# Computed band gaps of crystals that contain selenium

The following table gives the band gaps of 10 crystals that contain selenium. The values are results of PBEsol calculations carried out in CP2K 2026.2. The structures used here come from an earlier relaxation carried out with r2SCAN+D3(BJ). The mean atomic mass is not a calculated result. It follows directly from the chemical formula.

| crystal | mean atomic mass (u) | band gap (eV) |
|---|---|---|
| H3SeC4 (P2_1/c) | 16.25 | 2.3 |
| Se2C (Pbcn) | 56.65 | 2.0 |
| AlPSe4 (I222) | 62.31 | 1.2 |
| Pt2Sn2SeS7 (Cm) | 77.58 | 1.0 |
| W4Se5S3 (Cm) | 102.20 | 0.9 |
| NbPtSe2S2 (P-6m2) | 85.01 | 0.0 |
| NbMoSe2S2 (P-6m2) | 68.49 | 0.0 |
| HfTi4Se7S3 (P3m1) | 67.93 | 0.0 |
| HfWTe2Se2 (P-6m2) | 129.25 | 0.0 |
| Nb3ReSe8 (Cm) | 91.39 | 0.0 |

On the whole, the mean atomic mass is lower where the band gap is larger. An exception is W4Se5S3: its band gap is larger than that of NbMoSe2S2 (0.9 eV against 0.0 eV), yet its mean atomic mass is higher (102.20 u against 68.49 u). The 3 crystals that contain niobium have a mean band gap of 0.0 eV, the remainder one of 1.1 eV. It is common for PBEsol to give band gaps below the measured values.